Ionisation energy, band gap, mean nearest-neighbour distance and surface energy across films that contain oxygen

We ran LDA calculations in the unnamed plane-wave code on 11 films that contain oxygen, and the table shows the resulting ionisation energy, band gap, mean nearest-neighbour distance and surface energy.

| crystal | crystal structure | film | ionisation energy (eV) | band gap (eV) | mean nearest-neighbour distance (Å) | surface energy (J/m²) |
|---|---|---|---|---|---|---|
| SiGeN2O(100) | P2_1 | 19.1 Å | 7.026 | 3.170 | 1.677 | 1.92 |
| MgSiO3(11-20) | R-3 | 7.1 Å | 6.937 | 3.567 | 1.754 | 1.77 |
| NaNbO3(11-20) | R3c | 5.4 Å | 5.927 | 3.386 | 1.947 | 0.97 |
| LiNbO2(11-20) | P6_3/mmc | 7.2 Å | 3.288 | 0.295 | 1.960 | 2.70 |
| Ag2O(111) | Pn-3m | 10.7 Å | 5.266 | 0.441 | 2.010 | 0.74 |
| Sr2ZrTiO6(100) | I4/m | 8.3 Å | 6.397 | 3.019 | 2.022 | 1.33 |
| ScInCdO4(11-20) | R3m | 8.5 Å | 5.756 | 1.599 | 2.056 | 1.21 |
| HfO2(101) | P4_2/nmc | 11.9 Å | 7.068 | 4.127 | 2.061 | 1.41 |
| CdO(10-10) | wurtzite | 6.2 Å | 6.213 | 0.586 | 2.078 | 0.90 |
| CeO2(100) | I4_1/amd | 8.5 Å | 5.512 | 1.724 | 2.127 | 0.82 |
| BaBiClO2(100) | Cmcm | 11.6 Å | 6.236 | 1.810 | 2.402 | 1.02 |

The highest ionisation energy in the table belongs to HfO2(101) (7.068 eV), and the lowest to LiNbO2(11-20) (3.288 eV). Crystals with a higher ionisation energy mostly have a larger band gap as well, although the trend is not strict. Sr2ZrTiO6(100) and NaNbO3(11-20) break the pattern: Sr2ZrTiO6(100) has the higher ionisation energy of the two (6.397 eV versus 5.927 eV), and still its band gap (3.019 eV) is smaller than that of NaNbO3(11-20) (3.386 eV).